The table gives densities of states near the Fermi level for 8 crystals that contain silicon, calculated with PW91 in Quantum ESPRESSO 7.5. Geometries come from an earlier relaxation with PBEsol. The column of mean atomic mass needs no calculation, only the formula.

| crystal | mean atomic mass (u) | DOS within 0.2 eV of the Fermi level (states/eV per atom) |
|---|---|---|
| Si4Ge2SnC3 (P3m1) | 41 | 0.16 |
| MoSi4C5 (P3m1) | 27 | 0.16 |
| TaSiC2 (P3m1) | 58 | 0.21 |
| Si3Ge2SnC2 (Pmm2) | 47 | 0.23 |
| TiTa2Si6 (C222) | 64 | 0.24 |
| PdPt3Si3Ge (Pm) | 106 | 0.25 |
| HfCo2Si2 (I4/mmm) | 71 | 0.51 |
| YZnSi (P-62m) | 61 | 0.63 |

As a rule, though with exceptions, a crystal with a higher mean atomic mass here also has a higher density of states near the Fermi level. PdPt3Si3Ge goes against this. Its mean atomic mass is higher than that of YZnSi (106 u against 61 u), yet its density of states near the Fermi level is lower (0.25 states/eV per atom against 0.63 states/eV per atom). Among the crystals, the 4 that contain carbon average 0.19 states/eV per atom in density of states near the Fermi level. The others average 0.41 states/eV per atom.